Point defects in crystals that contain cadmium, with distance to the site's neighbours and change in volume per atom

Calculated distance to the site's neighbours and change in volume per atom are tabulated for 12 point defects in crystals that contain cadmium. Calculations were done with PBE in VASP.

```
crystal      crystal structure                      defect  mean distance to neighbours (Å)  change in volume (%)
Mg2Zn2CdO5                 R3m                    16.7% Mn                             2.02                   0.4
MgZnCdO3                 P-3m1                      25% Ga                             2.09                   1.5
AlInCdO4                  Imma   N-doped, cell of 28 atoms                             2.12                   0.3
Zn3Cd2SeS4                 R3m  As-doped, cell of 30 atoms                             2.44                   0.9
MgZn2Cd3S6                P3m1  Ag-doped, cell of 36 atoms                             2.50                  -0.7
ZnCdSe2                   P3m1                      25% As                             2.53                  -0.4
CdHgTeS                    R3m  As-doped, cell of 28 atoms                             2.61                   0.3
Cd3HgSeS3                 P3m1  Sb-doped, cell of 32 atoms                             2.68                   2.5
ZnCdHgS3                  P3m1                    16.7% Sb                             2.74                   5.8
CdPb3S4                   R-3m  Ga-doped, cell of 32 atoms                             2.78                  -0.5
Zn2Cd5HgSe8               P3m1                    6.67% Sb                             2.82                   1.6
Cd3TeSe2                  P3m1  Bi-doped, cell of 24 atoms                             2.88                   0.5
```

No clear relation between the change in volume per atom and the distance to the site's neighbours is seen in this table. The largest change in volume per atom is found for ZnCdHgS3 with 16.7% Sb (5.8 %), the smallest for Ag-doped MgZn2Cd3S6 (-0.7 %).